The following table holds the elastic constant C13, elastic constant C44, mean nearest-neighbour distance and elastic constant C12 of 9 crystals of three elements. All values come from calculations with PET-OMat-S in UPET.

| crystal | structure | C13 (GPa) | C44 (GPa) | mean nearest-neighbour distance (Å) | C12 (GPa) |
|---|---|---|---|---|---|
| Co2Ni9Pt | P4/mmm | 161.1 | 126 | 2.4746 | 157.04 |
| TaAl2Rh | P4/mmm | 121.8 | 92 | 2.7822 | 157.01 |
| Ti2MnRh | P4/mmm | 121.8 | 64 | 2.6036 | 110.59 |
| BaMnO2 | R-3m | 58.5 | 38 | 2.4574 | 97.88 |
| Al5Co3Rh2 | P-6m2 | 64.5 | 16 | 2.5791 | 89.11 |
| InCu2Au | P4/mmm | 99.3 | 49 | 2.7740 | 86.80 |
| Sc2GaFe3 | P6_3/mmc | 48.0 | 46 | 2.5898 | 54.50 |
| CrFe2Ni | P4mm | 75.8 | 91 | 2.4438 | 26.77 |
| In5As2P3 | I-4m2 | 41.0 | 38 | 2.6080 | 21.60 |

The table shows a tendency for the elastic constant C44 to increase with the elastic constant C13. A case that does not fit is the comparison of Al5Co3Rh2 (elastic constant C13 64.5 GPa, elastic constant C44 16 GPa) with Sc2GaFe3 (elastic constant C13 48.0 GPa, elastic constant C44 46 GPa), where the higher elastic constant C13 is accompanied by a lower elastic constant C44. The largest value of the elastic constant C13 belongs to Co2Ni9Pt (161.1 GPa) and the smallest to In5As2P3 (41.0 GPa).